**Fermi velocities of crystals of space group P4/mmm**

This record gives calculated Fermi velocities for 7 crystals of space group P4/mmm. The calculations were run in SIESTA 5.4.2 with PBE. The crystal structures had been relaxed with PBEsol beforehand. Unlike the other columns, the mean atomic mass came directly from the composition.

```
crystal  mean Fermi velocity (×10⁵ m/s)  mean atomic mass (u)
V2CrFe                             2.43                 52.43
TaCo2Ir                            3.17                122.76
LaZn2Re                            3.17                113.97
Ti2MnRh                            3.32                 63.40
Al2CoMo                            3.92                 52.21
Co2IrRu                            4.07                102.79
FeNi                               4.93                 57.27
```

The upper end of the Fermi velocity range was 4.93 ×10⁵ m/s, for FeNi. The lower end was 2.43 ×10⁵ m/s, for V2CrFe. Sorting the entries by mean atomic mass did not bring any order into the Fermi velocity. V2CrFe (52.43 u) and Al2CoMo (52.21 u) were nearly equal in mean atomic mass. The Fermi velocity, however, was 2.43 ×10⁵ m/s for V2CrFe and 3.92 ×10⁵ m/s for Al2CoMo.